### Table of shear modulus and density of states near the Fermi level: crystals of three elements

Each row gives the calculated shear modulus and density of states near the Fermi level of one of 12 crystals of three elements (PBEsol, SIESTA 5.4.2).

```
crystal            shear modulus (GPa)  DOS within 0.2 eV of the Fermi level (states/eV per atom)
AlOs2Mo (Heusler)                121.4                                                        0.6
Nb2SiN (P4/mmm)                  101.8                                                        0.6
Lu2MgGa (Heusler)                 34.8                                                        0.6
InCuSn2 (P4/mmm)                   8.8                                                        0.4
NiAg5Sn2 (Pmm2)                   32.8                                                        0.4
Al2NiRu (P4/mmm)                 110.4                                                        0.4
Li2AgGe (F-43m)                   34.1                                                        0.3
Cd2TeS (P4/mmm)                   31.9                                                        0.2
AlCuAg (Imm2)                     41.1                                                        0.2
VGaFe2 (Heusler)                 129.9                                                        0.2
Cd2SeS (P4/mmm)                   36.1                                                        0.1
Ga2CO (P-6m2)                     67.6                                                        0.1
```

The highest shear modulus belongs to VGaFe2 (129.9 GPa), the lowest to InCuSn2 (8.8 GPa). In this table, density of states near the Fermi level and shear modulus show no clear relation. The 3 crystals that contain aluminium average 91.0 GPa in shear modulus, the others 53.1 GPa.